### Calculated shear modulus, volume per atom, elastic constant C33 and elastic constant C13 for crystals of space group P4mm

Using the unnamed code with PBEsol, we computed the shear modulus, volume per atom, elastic constant C33 and elastic constant C13 of 11 crystals of space group P4mm. The table gives the values. Calculations of this kind do not show whether all of these crystals can be made, and some of them exist only on paper.

```
crystal	shear modulus (GPa)	volume per atom (Å³)	C33 (GPa)	C13 (GPa)
TiAlIrRu	115.0	13.803	435	154.92
Al3PtRhRu	99.9	13.468	377	135.47
TiAlNiRu	97.3	13.134	348	124.36
TaAlRhRu	95.1	14.353	310	198.38
Al3NiCuIr	91.7	12.651	247	139.10
Cu2AgPt	49.9	13.564	181	166.98
Al3NiAgIr	68.8	13.695	165	134.77
Th2SbIO2	54.7	21.420	88	51.18
Th2BiIO2	48.4	21.981	69	49.14
Th2PIO2	42.9	21.029	50	23.93
Th2AsIO2	45.7	20.992	36	19.32
```

- At the top of the range for elastic constant C13 was TaAlRhRu with 198.38 GPa. At the bottom was Th2AsIO2 with 19.32 GPa.
- On the whole, the elastic constant C13 tended to be higher where the elastic constant C33 was higher.
- Comparing Al3PtRhRu with Cu2AgPt gave an exception. Al3PtRhRu had a higher elastic constant C33, 377 GPa against 181 GPa, and still an elastic constant C13 that was lower, 135.47 GPa against 166.98 GPa.
- Averaged over the 4 crystals that contain oxygen, the elastic constant C13 was 35.89 GPa. For the remaining crystals the mean was 150.57 GPa.
- Along Th2PIO2 23.93 GPa, Th2AsIO2 19.32 GPa, Th2SbIO2 51.18 GPa, Th2BiIO2 49.14 GPa, with one element stepping down its group, the elastic constant C13 changed direction along the way.